Crystals of three elements: calculated densities of states near the Fermi level

I calculated the densities of states near the Fermi level of 9 crystals of three elements with PBEsol, using Quantum ESPRESSO 7.5, and collect the results in the table below. I obtained the mean atomic mass from the chemical formula alone, not from the calculations.

\begin{tabular}{lrrr}
\hline
crystal & structure & DOS within 0.2 eV of the Fermi level (states/eV per atom) & mean atomic mass (u) \\
\hline
TaNb4N5 & Amm2 & 0.1 & 62.3 \\
ScTi3N4 & Cmmm & 0.4 & 30.6 \\
GaNi3N & Pm-3m & 0.4 & 52.0 \\
PdPtTe4 & C2/m & 0.5 & 135.3 \\
In2Ni3S2 & R-3m & 0.5 & 67.1 \\
ZrTaN & P4/nmm & 0.7 & 95.4 \\
SbSe2F & P4\_2/mmc & 0.8 & 74.7 \\
Ti2Se2O & P-6m2 & 0.9 & 53.9 \\
Fe2CoNi & P2/m & 0.9 & 57.3 \\
\hline
\end{tabular}

Of the crystals in the table, 4 contain nitrogen. Their density of states near the Fermi level averages 0.4 states/eV per atom, against 0.7 states/eV per atom for all others. Knowing the mean atomic mass of a crystal here gives no clear indication of its density of states near the Fermi level.